This table holds calculated density of states near the Fermi level and formation energy for 10 crystals that contain tin. The method was PBE, run in GPAW. Mean atomic mass depends only on the formula. It is not a result of the calculations.

```
crystal            DOS within 0.2 eV of the Fermi level (states/eV per atom)  formation energy (eV/atom)  mean atomic mass (u)
TlSn3N (Pm-3m)                                                          0.58                       0.477                114.90
Ge2Sn5C (Pm)                                                            0.24                       0.389                 93.85
Mo2GeSn (P3m1)                                                          0.41                       0.431                 95.81
SrSnP (P-6m2)                                                           0.44                      −0.504                 79.10
NaAgSn (P6_3/mmc)                                                       0.39                      −0.129                 83.19
CuSn4 (Ccce)                                                            0.46                       0.028                107.68
GeSn2 (P-3m1)                                                           0.10                       0.038                103.35
LaOs3Sn2 (P6/mmm)                                                       1.18                       0.191                157.84
Mg2Ni2Sn (P4/mbm)                                                       0.61                      −0.191                 56.94
CaZrCu2Sn2 (R3m)                                                        0.21                      −0.410                 82.64
```

Where the mean atomic mass is higher, the formation energy is mostly higher too. CuSn4 and Ge2Sn5C break the tendency. With 107.68 u, the mean atomic mass of CuSn4 is higher than the 93.85 u of Ge2Sn5C. Its formation energy, 0.028 eV/atom, is lower than the 0.389 eV/atom of Ge2Sn5C.